Crystals of space group I4/mmm: computed maximum atomic spin moments

For 7 crystals of space group I4/mmm, the maximum atomic spin moments were obtained from PBEsol calculations carried out in GPAW 26.7.0, and the results are compiled below. Unlike the other quantities, the mean atomic mass is fixed by the chemical formula and requires no calculation.

```
crystal      max. spin moment of an atom (μB)  mean atomic mass (u)
MnN                                      2.84                  34.5
Co2Si                                    0.74                  48.7
Mn3Ga2Co6Si                              2.70                  57.2
LaMn2Ge2                                 1.96                  78.8
Fe2CoPt                                  2.65                  91.4
VPd3                                     0.35                  92.6
NiAgRh2                                  0.55                  93.1
```

Crystals with a higher mean atomic mass tend to show a smaller maximum atomic spin moment. One counterexample is found in Fe2CoPt, whose mean atomic mass is higher than that of Co2Si (91.4 u against 48.7 u) while its maximum atomic spin moment is larger (2.65 μB against 0.74 μB). The upper end of the maximum atomic spin moment range is occupied by MnN (2.84 μB) and the lower end by VPd3 (0.35 μB).